# Calculated transverse speed of sound, Young's modulus, density and elastic constant C12 of crystals of space group P31m

The table below lists the transverse speed of sound, Young's modulus, density and elastic constant C12 of 8 crystals of space group P31m, as calculated with MACE-MPA-0 in MACE 0.3.16.

```
crystal       transverse speed of sound (km/s)  Young's modulus (GPa)  density (g/cm³)  C12 (GPa)
HfV2Si3C6                                  3.9                    210             5.21        139
Ta5SiC6                                    2.4                    172            11.05        214
Al3Ga2InP6                                 3.5                    108             3.31         65
Zn5CuO6                                    2.4                     89             5.44        112
CaZn5O6                                    2.6                     88             4.86        100
Ga3B2SbAs3N3                               2.3                     80             5.57         55
In6P5N                                     2.4                     74             4.89         59
In6Sb5N                                    1.8                     52             5.78         39
```

Among these crystals, HfV2Si3C6 has the highest transverse speed of sound and In6Sb5N the lowest. In most cases, the crystals whose Young's modulus is higher are also those whose transverse speed of sound is higher. Consider, as a counterexample, Ta5SiC6 and CaZn5O6. The Young's modulus is 172 GPa for Ta5SiC6 and 88 GPa for CaZn5O6, whereas the transverse speed of sound is 2.4 km/s and 2.6 km/s, so the transverse speed of sound of Ta5SiC6 is lower despite its higher Young's modulus. Averaged over the 3 crystals that contain nitrogen, the transverse speed of sound is 2.2 km/s. For the remaining crystals the mean is 3.0 km/s. Calculations of this kind leave open whether every one of these crystals can be made, and some of them exist only on paper.